**Table of minimum direct gaps: crystals of space group C2**

For 7 crystals of space group C2, the minimum direct gaps given here were computed at the PW91 level using VASP 6.6.1. The geometries were taken from an earlier relaxation performed with PBE. Of the quantities listed, the mean atomic mass is the one determined by the formula and not by the calculations.

\begin{tabular}{lrr}
\hline
crystal & minimum direct gap (eV) & mean atomic mass (u) \\
\hline
CdHg5Te6 & 0.6 & 157 \\
TiSi2CO8 & 4.0 & 20 \\
Ge6Te3Se2S & 0.3 & 84 \\
Cu4SiCO6 & 1.5 & 33 \\
Si2GeCO8 & 4.5 & 22 \\
Si9Ge5 & 1.0 & 44 \\
TiSi2O6 & 4.2 & 22 \\
\hline
\end{tabular}

The minimum direct gaps range from 0.3 eV for Ge6Te3Se2S to 4.5 eV for Si2GeCO8. Crystals with a larger minimum direct gap tend to have a lower mean atomic mass, although the trend is not without exceptions.

Si2GeCO8 and TiSi2CO8 run counter to this tendency. Si2GeCO8 has the larger minimum direct gap of the two, 4.5 eV against 4.0 eV, but a higher mean atomic mass, 22 u against 20 u. A mean minimum direct gap of 3.5 eV is found for the 4 crystals that contain oxygen, against 0.6 eV for all other entries.